Volume per atom, minimum optical phonon frequency, longitudinal speed of sound and maximum zone-centre phonon frequency without LO shift for a set of crystals that contain cobalt

For 13 crystals that contain cobalt, the volume per atom, minimum optical phonon frequency, longitudinal speed of sound and maximum zone-centre phonon frequency without LO shift were calculated with MACE-MPA-0 using MACE 0.3.16. The results are given in the table.

```
crystal,structure,volume per atom (Å³),min. optical phonon at Γ (cm⁻¹),longitudinal speed of sound (km/s),"max. phonon at Γ, no LO shift (cm⁻¹)"
HfTaCo4Ge4,Cmmm,14.148,-45.0,5.06,341.1
Co2NiRuSi8,Cm,13.608,84.9,6.58,359.6
CoNiPt2,Pmm2,13.600,91.2,4.69,215.6
CoPtSi2,Pmn2_1,13.511,71.0,5.67,422.5
Fe2CoNi2Pt3,Pmmm,13.224,88.0,5.08,240.3
TiCo6SiGe5,P6mm,12.939,-82.4,6.32,352.7
CoNiSiGe,P2_1/m,12.649,122.5,6.00,358.7
Fe3Co2Pt,P4/mmm,12.540,85.5,5.08,254.1
Fe2CoNi4Pd,C2/m,11.886,102.9,6.00,288.7
Al2CoNi3,P4mm,11.603,121.8,5.85,286.5
Co3NiCu4,C2,11.441,112.5,5.41,248.1
Co2W2BP,Pmn2_1,11.056,104.0,6.26,518.1
Fe2Co2N,P4/mmm,10.509,94.1,6.63,594.8
```

With some exceptions, the crystals with a higher longitudinal speed of sound are also those with a higher maximum zone-centre phonon frequency without LO shift. Although the longitudinal speed of sound of TiCo6SiGe5 (6.32 km/s) is higher than that of CoPtSi2 (5.67 km/s), the maximum zone-centre phonon frequency without LO shift of TiCo6SiGe5 (352.7 cm⁻¹) is lower than that of CoPtSi2 (422.5 cm⁻¹). Likewise, the longitudinal speed of sound of Co3NiCu4 (5.41 km/s) is higher than that of HfTaCo4Ge4 (5.06 km/s), while the maximum zone-centre phonon frequency without LO shift of Co3NiCu4 (248.1 cm⁻¹) is lower than that of HfTaCo4Ge4 (341.1 cm⁻¹). Averaged over the 4 crystals that contain platinum, the longitudinal speed of sound is 5.13 km/s, while the other crystals give a mean of 6.01 km/s. For Co2NiRuSi8 and Fe2Co2N, the longitudinal speed of sound differs only slightly (6.58 km/s against 6.63 km/s), whereas the maximum zone-centre phonon frequency without LO shift differs considerably (359.6 cm⁻¹ against 594.8 cm⁻¹). The highest longitudinal speed of sound in the table is found for Fe2Co2N, with 6.63 km/s. The lowest longitudinal speed of sound is that of CoNiPt2, with 4.69 km/s.

In this table, a negative frequency represents an imaginary frequency, which shows that the structure is not stable in this configuration. Synthesizability is not addressed by calculations of this type, and some of these crystals are hypothetical.